Listed below are the ionisation energy, electron affinity and minimum direct gap of 9 films with (11-20) faces. The numbers come from calculations with PW91 as the method and SIESTA as the code.

```
crystal,crystal structure,film,ionisation energy (eV),electron affinity (eV),minimum direct gap (eV)
CuCl(11-20),wurtzite,3.8 Å,4.93,2.9,2.021
Si(11-20),P6_3/mmc,"5.7 Å, H-capped",5.33,3.1,2.524
GaInN2(11-20),–,"8 Å, In at the surface",5.40,4.6,0.778
Al2PN(11-20),R3m,6.9 Å,5.19,3.8,1.395
Cd2SeS(11-20),R-3m,8.0 Å,5.10,4.8,0.285
MgSe(11-20),wurtzite,8.4 Å,6.38,3.5,2.908
SiPbC2(11-20),P3m1,5.1 Å,4.48,4.2,0.424
CdHgTeSe(11-20),R3m,4.6 Å,5.39,3.6,1.810
MgTe(11-20),wurtzite,16.0 Å,5.86,3.3,2.601
```

As a rule, where the electron affinity is larger, the minimum direct gap is smaller. MgSe(11-20) and CuCl(11-20) go against this tendency: MgSe(11-20) has the larger electron affinity (3.5 eV against 2.9 eV), yet its minimum direct gap is larger, 2.908 eV against 2.021 eV. No crystal here exceeds MgSe(11-20) in minimum direct gap, which reaches 2.908 eV, and none falls below Cd2SeS(11-20), which comes to 0.285 eV.